Density, lattice parameter c and band gap of crystals with the wurtzite structure

For this part of the report we calculated the density, lattice parameter c and band gap of 18 crystals with the wurtzite structure using optB86b-vdW in VASP, and the results are collected in the table. Only the mean atomic mass is not a calculated result here. It follows from the formula alone.

| crystal | density (g/cm³) | c (Å) | mean atomic mass (u) | band gap (eV) |
|---|---|---|---|---|
| HgS | 7.34 | 6.88 | 116.33 | 0.0 |
| TaN | 12.46 | 6.12 | 97.48 | 0.0 |
| ZnTe | 5.57 | 7.12 | 96.49 | 1.1 |
| CdSe | 5.48 | 7.10 | 95.69 | 0.5 |
| InAs | 5.44 | 7.13 | 94.87 | 0.0 |
| GaAs | 5.17 | 6.64 | 72.32 | 0.2 |
| CdS | 4.71 | 6.79 | 72.23 | 1.1 |
| SnC | 6.70 | 5.86 | 65.36 | 0.8 |
| NbN | 6.68 | 6.07 | 53.46 | 0.0 |
| AlAs | 3.64 | 6.63 | 50.95 | 1.7 |
| SiGe | 3.81 | 6.52 | 50.36 | 0.4 |
| ZnS | 4.09 | 6.27 | 48.72 | 2.1 |
| ZnO | 5.59 | 5.27 | 40.69 | 0.8 |
| MgS | 2.06 | 6.45 | 28.18 | 3.4 |
| LiCl | 1.73 | 6.22 | 21.20 | 6.0 |
| BeS | 2.36 | 5.66 | 20.54 | 3.7 |
| MgO | 2.80 | 5.05 | 20.15 | 3.5 |
| SiC | 3.18 | 5.07 | 20.05 | 2.3 |

The band gap falls steadily along AlAs 1.7 eV, GaAs 0.2 eV, InAs 0.0 eV, where one element moves down its group of the periodic table. When we compare the density with the band gap, we see that a higher density usually comes with a smaller band gap. This does not hold for SnC and InAs, though: the density of SnC is higher (6.70 g/cm³ compared with 5.44 g/cm³), yet its band gap is larger than that of InAs (0.8 eV compared with 0.0 eV). Likewise, for ZnTe and SiGe the density is higher for ZnTe (5.57 g/cm³ against 3.81 g/cm³), but the band gap does not go along with it: 1.1 eV for ZnTe is larger than 0.4 eV for SiGe.